**Calculated mean nearest-neighbour distance and density of crystals of space group P-3m1 that contain molybdenum**

Calculations with SevenNet-0 in SevenNet gave the mean nearest-neighbour distance and density of 9 crystals of space group P-3m1 that contain molybdenum, which are collected in this table. No calculation was needed for the mean atomic mass, which followed from the formula.

| crystal | mean nearest-neighbour distance (Å) | mean atomic mass (u) | density (g/cm³) |
|---|---|---|---|
| CrMo2SiN4 | 2.05 | 41.00 | 7.229 |
| VCrMo2N4 | 2.09 | 43.86 | 7.768 |
| ZnMoN2 | 2.11 | 47.34 | 7.392 |
| ZrTiMo4N6 | 2.19 | 50.58 | 7.953 |
| HfW3Mo2N6 | 2.20 | 83.83 | 13.284 |
| Ru3Mo2 | 2.69 | 99.02 | 11.077 |
| NiMo2 | 2.70 | 83.53 | 9.610 |
| WMo2 | 2.75 | 125.25 | 12.954 |
| TaNb3Mo2 | 2.80 | 108.59 | 10.384 |

- No crystal in the table had a mean nearest-neighbour distance above that of TaNb3Mo2, which was 2.80 Å, or below that of CrMo2SiN4, which was 2.05 Å.
- Where the mean nearest-neighbour distance was larger, the mean atomic mass was usually higher too.
- One counterexample was NiMo2, whose mean nearest-neighbour distance of 2.70 Å was larger than that of HfW3Mo2N6, at 2.20 Å. Its mean atomic mass, 83.53 u, was nevertheless lower than the 83.83 u found for HfW3Mo2N6.